## Calculated maximum atomic spin moment, degree of spin polarisation near the Fermi level, mean nearest-neighbour distance and density of crystals that contain nickel

We calculate the maximum atomic spin moment, degree of spin polarisation near the Fermi level, mean nearest-neighbour distance and density of 20 crystals that contain nickel with PBEsol, using Quantum ESPRESSO, and collect the values in the table below.

```
crystal       structure  max. spin moment of an atom (μB)  degree of spin polarisation (%)  mean nearest-neighbour distance (Å)  density (g/cm³)
CoNiCu2           I-4m2                             1.624                            72.68                                 2.48             9.38
CoNi2Mo2           I4mm                             1.222                            50.48                                 2.50             9.91
CoNi2Cu            P2/m                             1.729                            72.86                                 2.44             9.39
Ni3Pd              R-3m                             0.770                            77.32                                 2.46            10.07
MnCo4Ni3          P-4m2                             2.975                            38.34                                 2.43             9.12
CoNi               Pmmn                             1.753                            72.67                                 2.44             9.40
AlNi6Pd          P4/mmm                             0.502                            58.02                                 2.49             8.99
MnFe3Ni2Pt2        Pmmm                             3.064                            41.99                                 2.54            12.24
MnFeNi5Ru          Pmm2                             2.732                             2.76                                 2.47             9.50
NiAg            WC type                             0.328                            55.11                                 2.68            10.15
FeCoNi2         Heusler                             2.736                            82.56                                 2.41             8.94
FeNiPdRh           Pmmm                             3.105                             8.48                                 2.58            10.58
Ni3Pd          P6_3/mmc                             0.746                            83.05                                 2.48            10.14
In2NiO4          I4/mmm                             0.335                            11.70                                 1.96             7.47
CoNiPt             Imm2                             1.921                            60.64                                 2.53            14.30
Fe3Co2Ni         P4/mmm                             2.747                            72.43                                 2.42             8.67
Fe2Co2Ni           I4mm                             2.602                            76.01                                 2.40             8.83
FeCoNiPt           P2/m                             2.901                            57.75                                 2.54            12.76
Co3NiSiPb          P3m1                             0.975                            48.84                                 2.34            10.23
ZnNi3        Cu3Au type                             0.453                            44.41                                 2.49             9.21
```

The maximum atomic spin moment ranges from 0.328 μB for NiAg to 3.105 μB for FeNiPdRh. In this table, the maximum atomic spin moment and the density show no clear relation.